# Table of mean nearest-neighbour distance, ionisation energy and band gap for films that contain antimony

Each row gives one of 7 films that contain antimony, with the mean nearest-neighbour distance, ionisation energy and band gap calculated with PBEsol in VASP.

| crystal | crystal structure | film | mean nearest-neighbour distance (Å) | ionisation energy (eV) | band gap (eV) |
|---|---|---|---|---|---|
| GaAlSb2(11-20) | P3m1 | 4.3 Å | 2.6088 | 5.2 | 1.4 |
| AlIn2SbAs2(11-20) | P3m1 | 4.3 Å | 2.5407 | 5.2 | 1.5 |
| InSb(11-20) | wurtzite | 6.9 Å | 2.8138 | 4.9 | 0.7 |
| Ga3In3SbAs5(100) | – | 12 Å, Sb at the surface | 2.4994 | 4.9 | 0.9 |
| AlSb(110) | zinc blende | 17.4 Å | 2.6626 | 4.8 | 0.6 |
| Ga2In3Sb5(100) | C2 | 15.1 Å | 2.7594 | 4.7 | 0.5 |
| YPtSb(110) | half-Heusler | 4.6 Å | 2.6690 | 3.5 | 0.2 |

The band gap and the ionisation energy mostly rise together across the table. For the 3 crystals that contain aluminium, the mean band gap comes to 1.2 eV. For the others it comes to 0.6 eV.